# Computed distance to the site's neighbours and change in volume per atom of selected point defects in crystals that contain hafnium

Calculations were carried out with UPET 0.3.1 at the PET-OMat-S level for 17 point defects in crystals that contain hafnium. The distance to the site's neighbours and change in volume per atom obtained are listed below.

| crystal | crystal structure | defect | mean distance to neighbours (Å) | change in volume (%) |
|---|---|---|---|---|
| ZrHfSi2O8 | I-4m2 | In-doped, cell of 36 atoms | 1.97 | 4.535 |
| Hf2TiVSi4 | Pm | Sc-doped, cell of 32 atoms | 2.73 | 1.754 |
| Hf3Ru3As2P | P-6 | Si-doped, cell of 27 atoms | 2.57 | −0.614 |
| Hf2CN | R-3m | 7.14% Ti | 2.27 | −1.080 |
| Hf5Co4Ni | P4/mmm | 20% Sc | 2.78 | −0.235 |
| Hf2WMoO10 | Cm | Zr-doped, cell of 28 atoms | 2.13 | 0.203 |
| Hf3Si3N8 | R3 | 6.25% C | 1.90 | 1.133 |
| Hf4N3 | R3m | 25% Zr | 2.27 | 1.064 |
| HfTiO4 | I-4m2 | F-doped, cell of 30 atoms | 2.22 | 0.940 |
| ZrHf | WC type | Y-doped, −3% biaxial strain in the (0001) plane, cell of 36 atoms | 3.17 | 0.322 |
| HfTaSi | Amm2 | 8.33% Y | 2.97 | 1.023 |
| HfTa2C3 | P2/m | 12.5% Nb | 2.28 | 0.182 |
| HfSnO4 | P-4m2 | Ta-doped, cell of 24 atoms | 2.00 | −0.412 |
| Zr2HfN3 | P-3m1 | 25% Nb | 2.28 | −1.564 |
| ZrHf2TiO8 | I-4 | La-doped, cell of 48 atoms | 2.35 | 2.718 |
| Zr3HfO8 | P-4m2 | 16.7% Ta | 1.93 | −1.238 |
| ZrHfC | Pmn2_1 | W-doped, cell of 24 atoms | 2.17 | −1.914 |

No clear relation between the change in volume per atom and the distance to the site's neighbours is apparent in this table. A mean change in volume per atom of 2.111 % is obtained for the 4 crystals that contain silicon, compared with −0.125 % for the rest. The largest change in volume per atom in the table is found for In-doped ZrHfSi2O8 (4.535 %), and the smallest for W-doped ZrHfC (−1.914 %).